The table below lists the change in volume per atom and distance to the site's neighbours of 9 point defects in crystals that contain tantalum, calculated with PET-MAD-S 1.6 in UPET.

```
crystal   crystal structure                                                                 defect  change in volume (%)  mean distance to neighbours (Å)
TaNbC2                P-3m1                                                                  25% O                  −0.8                            2.189
Ta                      bcc                                              V-doped, cell of 32 atoms                  −0.7                            2.809
Hf2Ta3C5               R-3m                                                                  20% N                  −0.5                            2.311
TaN                 WC type                                                                12.5% O                   0.2                            2.249
Ta2NbN3                  Cm                                                                5.56% C                   0.5                            2.221
TaB2                 P6/mmm  Zr-doped, +0.75% biaxial strain in the (0001) plane, cell of 24 atoms                   1.0                            2.469
TaMo5                  Cmmm                                                                  5% Pb                   1.7                            2.864
Ta5Si3               I4/mcm                                                               8.33% Sb                   2.0                            2.701
Ti3TaSi4               Pmmm                                             Sb-doped, cell of 32 atoms                   3.2                            2.956
```

Sb-doped Ti3TaSi4 shows the largest distance to the site's neighbours, 2.956 Å, whereas TaNbC2 with 25% O shows the smallest, 2.189 Å. In most cases, a crystal with a larger distance to the site's neighbours also has a larger change in volume per atom. The tendency does not hold for V-doped Ta and Ta2NbN3 with 5.56% C. Although the distance to the site's neighbours of V-doped Ta is larger (2.809 Å, compared with 2.221 Å), its change in volume per atom of −0.7 % is smaller than the 0.5 % of Ta2NbN3 with 5.56% C.